## Data on crystals of space group Pm-3m that contain nitrogen: elastic constant C44, bulk modulus, Debye temperature and maximum zone-centre phonon frequency without LO shift

Listed here are 9 crystals of space group Pm-3m that contain nitrogen with their elastic constant C44, bulk modulus, Debye temperature and maximum zone-centre phonon frequency without LO shift, all calculated with PBEsol using VASP 6.6.1.

```
crystal,C44 (GPa),bulk modulus (GPa),elastic Debye temperature (K),"max. phonon at Γ, no LO shift (cm⁻¹)"
Ti4C3N,194.1,276,978,602.9
Ti4BN3,169.6,269,922,671.6
HfCr3N4,140.6,259,696,628.5
Cr3AlN,87.7,257,664,680.6
Hf3SiN4,84.6,249,483,529.6
Ca3PN,49.3,67,550,386.5
Ca3SbN,52.2,62,434,319.8
Sr3PN,35.3,54,363,280.7
Ba3PN,22.3,43,250,131.4
```

- Where the Debye temperature is higher, the bulk modulus is generally higher too.
- The tendency does not hold for Ca3PN and Hf3SiN4. Here the crystal with the higher Debye temperature, Ca3PN (550 K against 483 K), has the lower bulk modulus (67 GPa against 249 GPa).
- The 3 crystals that contain phosphorus have a mean bulk modulus of 55 GPa, against 229 GPa for the rest.
- The series Ca3PN 67 GPa, Sr3PN 54 GPa, Ba3PN 43 GPa, in which one element moves down its group, shows a bulk modulus that falls at every step.